Computed density, mean nearest-neighbour distance and formation energy for crystals of three elements

We calculated the density, mean nearest-neighbour distance and formation energy of 14 crystals of three elements with PBEsol in VASP 6.6.1, and the results are listed below. The mean atomic mass is included for reference and follows from the formula alone.

| crystal | mean atomic mass (u) | density (g/cm³) | mean nearest-neighbour distance (Å) | formation energy (eV/atom) |
|---|---|---|---|---|
| Cs3AuS (P6_3/mmc) | 125.55 | 4.3 | 3.38 | −0.555 |
| Sc6InN7 (R-3m) | 34.47 | 5.0 | 2.24 | −1.757 |
| Ga2SnO4 (Ama2) | 46.02 | 5.2 | 1.88 | −1.737 |
| Ga6Sb5As (Cm) | 91.84 | 5.5 | 2.58 | −0.136 |
| FeRuS4 (P2/m) | 47.53 | 5.6 | 2.24 | −0.665 |
| ScTlTe2 (I4/mcm) | 126.13 | 6.6 | 2.99 | −0.719 |
| CeCo2Si2 (I4/mmm) | 62.83 | 7.1 | 2.42 | −0.803 |
| WPbO4 (Pnna) | 75.84 | 9.0 | 1.92 | −1.950 |
| HfTiC (Cmmm) | 79.46 | 9.2 | 2.16 | −0.689 |
| AlRhRu (Cmcm) | 76.99 | 9.3 | 2.53 | −0.220 |
| Ni3Cu3Sn2 (Amm2) | 75.52 | 9.6 | 2.54 | −0.125 |
| Au3IBr2 (I4/mmm) | 146.27 | 10.4 | 2.75 | 0.081 |
| Hf4Co7Ge6 (Im-3m) | 91.90 | 11.2 | 2.48 | −0.673 |
| InAu3Bi2 (I4/mmm) | 187.28 | 12.9 | 2.83 | −0.026 |

Looking down the mean nearest-neighbour distance column, the largest value belongs to Cs3AuS (3.38 Å) and the smallest to Ga2SnO4 (1.88 Å). A larger mean nearest-neighbour distance mostly goes with a higher mean atomic mass here, although the trend is not strict. Not all crystals follow this pattern. The mean nearest-neighbour distance is larger for CeCo2Si2 (2.42 Å) than for HfTiC (2.16 Å), whereas the mean atomic mass of CeCo2Si2 (62.83 u) is lower than that of HfTiC (79.46 u).